### Calculated values: volume per atom, bulk modulus, shear modulus and Poisson's ratio of crystals of space group P4/mmm

The table lists volume per atom, bulk modulus, shear modulus and Poisson's ratio for 13 crystals of space group P4/mmm. All values were calculated with MACE-MPA-0 in MACE.

| crystal | volume per atom (Å³) | bulk modulus (GPa) | shear modulus (GPa) | Poisson's ratio |
|---|---|---|---|---|
| Ba3ZnP2O | 31.1 | 33.04 | 13 | 0.32 |
| CaLa2CdAg4 | 25.7 | 47.92 | 14 | 0.37 |
| Li6BiSb | 18.3 | 30.35 | 26 | 0.17 |
| ZrTiCu2 | 16.1 | 105.87 | 28 | 0.38 |
| InPbO2 | 17.0 | 69.36 | 30 | 0.31 |
| FeNiAu2 | 14.9 | 155.14 | 50 | 0.35 |
| In3Ni9C | 12.5 | 155.86 | 68 | 0.31 |
| TaVW2 | 16.0 | 283.45 | 90 | 0.36 |
| V2MnFe | 11.8 | 210.71 | 95 | 0.30 |
| ZrTaB2 | 13.4 | 222.57 | 131 | 0.25 |
| TaCrC2 | 10.0 | 290.24 | 152 | 0.28 |
| LuTiN2 | 11.5 | 232.95 | 159 | 0.22 |
| Zr2CN | 12.6 | 256.07 | 180 | 0.22 |

Most pairs of crystals follow one pattern. The one with the larger volume per atom has the lower shear modulus. An exception is ZrTaB2. It has a larger volume per atom than In3Ni9C (13.4 Å³ and 12.5 Å³), yet a higher shear modulus (131 GPa and 68 GPa). The mean volume per atom is 11.7 Å³ for the 3 crystals that contain carbon and 17.6 Å³ for the rest. The volume per atom is largest for Ba3ZnP2O (31.1 Å³) and smallest for TaCrC2 (10.0 Å³). The volume per atom of In3Ni9C (12.5 Å³) is close to that of Zr2CN (12.6 Å³). The shear modulus, though, is 68 GPa for In3Ni9C and 180 GPa for Zr2CN.